For 19 crystals that contain oxygen, we calculated the band gaps with LDA (VWN), using FLEUR MaX-R8.1, and gathered the results in the table. The structures themselves were not relaxed in these calculations. That step had been done earlier with PBEsol. The mean atomic mass is simply worked out from the formula, not calculated like the other properties.

```
crystal                    mean atomic mass (u)  band gap (eV)
MgZnO2 (Pmc2_1)                           30.42           2.07
LiTa2AgO6 (R32)                           57.27           1.92
ZrTiGe2O6 (Fm-3m)                         38.03           1.65
AlGaO3 (R32)                              28.94           4.01
HfSnO3 (cubic perovskite)                 69.04           1.72
LaAlO3 (I4/mcm)                           42.78           3.50
CaCdO2 (P4/mmm)                           46.12           0.36
LuAgO2 (R-3m)                             78.71           2.17
MoO3 (Cmcm)                               35.99           1.31
AlFeBi2O6 (R-3)                           59.68           0.45
GdScO3 (P3m1)                             50.04           3.07
Hf2CO (R-3m)                              96.25           0.00
Ca3SnO (Pm-3m)                            50.99           0.00
ScInO3 (R-3)                              41.55           3.18
MgCoO2 (R-3m)                             28.81           0.00
GeSn3O8 (Immm)                            46.40           0.91
YAlO3 (I4/mcm)                            32.78           3.60
MgZnO2 (C2/m)                             30.42           2.21
LiCuO2 (R-3m)                             25.62           0.00
```

Sorting the crystals by band gap does not bring any clear order to their mean atomic masses. The 4 crystals that contain aluminium have a mean band gap of 2.89 eV, compared with 1.37 eV for the rest. With 2.17 eV and 2.21 eV, LuAgO2 and MgZnO2 (C2/m) are almost twins in band gap. Their mean atomic mass is another matter: 78.71 u for LuAgO2, 30.42 u for MgZnO2 (C2/m). Measured band gaps are usually larger than those calculated with LDA (VWN).